**Mean nearest-neighbour distance and shear modulus in crystals that contain vanadium**

The table below lists the mean nearest-neighbour distance and shear modulus of 8 crystals that contain vanadium, all calculated with MACE-MPA-0 in MACE 0.3.16.

| crystal | structure | mean nearest-neighbour distance (Å) | shear modulus (GPa) |
|---|---|---|---|
| NbVMo2 | P4/mmm | 2.7403 | 63.49 |
| ScVAl2 | Pmmm | 2.7205 | 51.32 |
| V3Mn3Sn2 | Pm | 2.5042 | 49.95 |
| VMoSiC | P3m1 | 2.2268 | 73.88 |
| Zr5TiV2C4N4 | P2/m | 2.2101 | 151.45 |
| Hf2Ti2VN5 | I4/mmm | 2.0799 | 118.47 |
| NbVC | P4/nmm | 2.0723 | 146.32 |
| V4CN3 | Cmmm | 2.0224 | 103.12 |

Crystals with a larger mean nearest-neighbour distance tend to have a lower shear modulus, although the relation is not strict. The comparison of Zr5TiV2C4N4 with V4CN3 runs against this pattern. Although Zr5TiV2C4N4 has a larger mean nearest-neighbour distance (2.2101 Å versus 2.0224 Å), its shear modulus of 151.45 GPa is higher than that of V4CN3 (103.12 GPa). The same kind of departure appears when NbVMo2 is compared with V3Mn3Sn2. At 2.7403 Å, the mean nearest-neighbour distance of NbVMo2 is larger than that of V3Mn3Sn2, which is 2.5042 Å, but the shear modulus of NbVMo2, at 63.49 GPa, is higher than the value of 49.95 GPa for V3Mn3Sn2. The highest shear modulus in the table belongs to Zr5TiV2C4N4 (151.45 GPa), while V3Mn3Sn2 has the lowest (49.95 GPa). Although VMoSiC and Zr5TiV2C4N4 are almost equal in mean nearest-neighbour distance, at 2.2268 Å and 2.2101 Å, their shear modulus differs markedly: 73.88 GPa against 151.45 GPa.